Calculations with PET-OMat-S in UPET 0.3.1 provide the formation energy, minimum optical phonon frequency and elastic constant C44 of the 10 crystals that contain nickel compiled below.

```
crystal              formation energy (eV/atom)  min. optical phonon at Γ (cm⁻¹)  C44 (GPa)
Ti3NiSi8 (Pm-3m)                        -0.1267                             -110      35.98
AlNi2PtIr4 (R-3m)                       -0.0604                               65      51.87
Ta3Ni4 (R-3)                            -0.2072                              -42      55.60
NiCu7 (Fm-3m)                           -0.0011                              118      86.44
CoNi2Pt (R-3m)                           0.0135                               74      78.21
TiCoNiSi6 (I4mm)                        -0.3744                              138      92.34
Co2NiRh (P4/mmm)                         0.0560                              132     139.06
Ti2TaAl11Ni2 (P4mm)                     -0.3337                               64      67.28
FeNi4Pd2Pt (P4mm)                       -0.0524                              103     104.49
FeNi4S8 (R-3m)                          -0.2277                               69      18.07
```

With 139.06 GPa, Co2NiRh shows the highest elastic constant C44 of the crystals listed, whereas FeNi4S8 shows the lowest elastic constant C44, 18.07 GPa. For the majority of entries, a higher minimum optical phonon frequency is accompanied by a higher elastic constant C44. The tendency does not hold for FeNi4S8 relative to Ta3Ni4: with 69 cm⁻¹ against -42 cm⁻¹, FeNi4S8 has the higher minimum optical phonon frequency, but its elastic constant C44 of 18.07 GPa is lower than that of Ta3Ni4, 55.60 GPa. Averaged over the 3 crystals that contain cobalt, the elastic constant C44 is 103.20 GPa. For the remaining crystals, the mean is 59.96 GPa. The phonon frequencies in the table follow the usual convention: an imaginary frequency is reported as a negative number. A structure with such a frequency is not stable in this form.